Below, 16 crystals of space group P3m1 that contain phosphorus are listed together with their elastic constant C33, elastic constant C13, formation energy and maximum zone-centre phonon frequency without LO shift. All values were obtained from calculations with PBEsol in the unnamed code.

| crystal | C33 (GPa) | C13 (GPa) | formation energy (eV/atom) | max. phonon at Γ, no LO shift (cm⁻¹) |
|---|---|---|---|---|
| Ga2InBi2P | 89.90 | 28.79 | 0.0477 | 317.2 |
| In3SbAsP | 99.39 | 31.03 | -0.1210 | 295.1 |
| AlIn2Sb2P | 99.92 | 29.62 | -0.1268 | 406.6 |
| Al3SbAsP | 134.98 | 36.55 | -0.3232 | 414.6 |
| Ga3SbAsP | 136.93 | 32.09 | -0.2265 | 341.9 |
| AlGaSbP | 139.79 | 31.04 | -0.2493 | 379.4 |
| Al2InAsP2 | 142.94 | 40.97 | -0.4015 | 428.3 |
| AlGa5SbP5 | 159.92 | 41.77 | -0.3337 | 431.1 |
| Ga6As5P | 160.46 | 29.67 | -0.3124 | 358.3 |
| Ga6SbP5 | 163.63 | 37.92 | -0.3047 | 371.1 |
| In6AsPN4 | 169.94 | 64.74 | 0.0899 | 533.7 |
| In6PN5 | 194.07 | 78.90 | 0.0478 | 552.2 |
| HfTiPC | 244.12 | 143.30 | -0.8982 | 555.1 |
| AlGa3PN3 | 297.91 | 79.64 | -0.5480 | 702.8 |
| B3SbAsP | 326.40 | 41.85 | 0.0717 | 755.4 |
| TaWMoP3 | 490.26 | 178.01 | -0.7503 | 439.4 |

Values of elastic constant C13 extend from 28.79 GPa, calculated for Ga2InBi2P, up to 178.01 GPa, calculated for TaWMoP3. A general tendency is observed for the elastic constant C13 and the elastic constant C33 to rise together. One departure is seen for Al3SbAsP, whose elastic constant C13 of 36.55 GPa is higher than the 29.67 GPa of Ga6As5P, while its elastic constant C33 of 134.98 GPa is lower than the 160.46 GPa of Ga6As5P. A further exception is formed by AlGa5SbP5 and Ga6SbP5: AlGa5SbP5 has the higher elastic constant C13 of the two (41.77 GPa against 37.92 GPa), yet its elastic constant C33 is lower than that of Ga6SbP5 (159.92 GPa against 163.63 GPa). A mean elastic constant C13 of 35.23 GPa is found for the 8 crystals that contain antimony. The others average 80.50 GPa. AlGa5SbP5 and B3SbAsP are nearly alike in elastic constant C13 (41.77 GPa and 41.85 GPa) yet differ clearly in elastic constant C33 (159.92 GPa and 326.40 GPa). In the series B3SbAsP 41.85 GPa, Al3SbAsP 36.55 GPa, Ga3SbAsP 32.09 GPa, In3SbAsP 31.03 GPa, one element is replaced by the next one down its group, and the elastic constant C13 falls at each step.